### Calculated distance to the site's neighbours, substitution energy and maximum gap near the Fermi level of selenium-doped crystals

Listed below are 10 selenium-doped crystals with their distance to the site's neighbours, substitution energy and maximum gap near the Fermi level. The values were calculated in the unnamed code at the r2SCAN level.

<table>
<tr><th>crystal</th><th>crystal structure</th><th>defect</th><th>mean distance to neighbours (Å)</th><th>substitution energy (eV)</th><th>max. gap near the Fermi level (eV)</th></tr>
<tr><td>Cs2RbF3</td><td>Fmmm</td><td>Se-doped, −1.2% biaxial strain in the (110) plane, cell of 30 atoms</td><td>3.29</td><td>4.975</td><td>3.5</td></tr>
<tr><td>ZnS</td><td>zinc blende</td><td>Se-doped, cell of 32 atoms</td><td>2.43</td><td>0.363</td><td>2.6</td></tr>
<tr><td>ZnI2</td><td>–</td><td>Se-doped, sheet, cell of 36 atoms</td><td>2.41</td><td>1.354</td><td>2.3</td></tr>
<tr><td>GeO2</td><td>P4_2/mnm</td><td>Se-doped, cell of 48 atoms</td><td>1.99</td><td>5.421</td><td>2.2</td></tr>
<tr><td>ZnO</td><td>wurtzite</td><td>Se-doped, cell of 36 atoms</td><td>2.25</td><td>5.076</td><td>1.0</td></tr>
<tr><td>ZnSnP2</td><td>I-42d</td><td>Se-doped, cell of 40 atoms</td><td>2.56</td><td>2.556</td><td>0.9</td></tr>
<tr><td>Al4SbAsP2</td><td>R3m</td><td>Se-doped, cell of 32 atoms</td><td>2.55</td><td>−0.647</td><td>0.9</td></tr>
<tr><td>ZnHgS2</td><td>P6_3mc</td><td>Se-doped, cell of 32 atoms</td><td>2.51</td><td>0.114</td><td>0.8</td></tr>
<tr><td>SiC</td><td>P6_3mc</td><td>Se-doped, cell of 48 atoms</td><td>2.07</td><td>6.429</td><td>0.7</td></tr>
<tr><td>Pb3TeS2</td><td>P-3m1</td><td>Se-doped, cell of 24 atoms</td><td>3.13</td><td>−0.356</td><td>0.6</td></tr>
</table>

The calculated maximum gap near the Fermi level was largest for Se-doped Cs2RbF3 (3.5 eV) and smallest for Se-doped Pb3TeS2 (0.6 eV). The substitution energy and the maximum gap near the Fermi level appeared unrelated across the table. Defect energies were for neutral defects, with atoms exchanged with the pure elements.